## Band gap, mean nearest-neighbour distance and density for a set of crystals that contain phosphorus

Calculated values of the band gap, mean nearest-neighbour distance and density follow for 16 crystals that contain phosphorus. The method is r2SCAN+rVV10, and the program is VASP 6.6.1. Unlike the other columns, the mean atomic mass is fixed by the chemical formula.

```
crystal,structure,band gap (eV),mean nearest-neighbour distance (Å),density (g/cm³),mean atomic mass (u)
PtP2,P-3m1,0.0,2.46,9.6,85.7
Ta2VP3,P-6,0.0,2.41,8.3,84.3
Mo3As2P,P-62c,0.0,2.51,8.4,78.1
Mo2PSe2,R-3m,0.0,2.49,6.7,76.2
NbAg3P2Cl2,Fmm2,0.0,2.42,5.5,68.7
FeCoPI,Pmm2,0.0,2.23,6.1,68.2
NbP,I4_1md,0.0,2.54,6.4,61.9
MgPSe3,R-3,2.4,2.30,4.1,58.4
BeSnP2,I-42d,1.2,2.27,4.0,47.4
AlGa2P3,P3m1,1.8,2.36,3.6,43.2
InB2P3,Fmm2,0.0,1.96,3.3,38.2
Al2GaP3,Imm2,1.9,2.36,3.0,36.1
GaP2N3,Cmcm,0.0,1.73,4.4,28.9
Al2PN,P4/mmm,0.0,2.30,3.3,24.7
B2PN,P-4m2,0.7,1.74,3.2,16.7
B2PN,Cmm2,1.0,1.56,2.1,16.7
```

A larger mean nearest-neighbour distance generally goes with a higher mean atomic mass. NbP and Ta2VP3 run against this tendency. NbP has the larger mean nearest-neighbour distance, 2.54 Å against 2.41 Å, but its mean atomic mass, 61.9 u, is lower than the 84.3 u of Ta2VP3. In the table, NbP has the largest mean nearest-neighbour distance, at 2.54 Å, and B2PN (Cmm2) has the smallest mean nearest-neighbour distance, at 1.56 Å.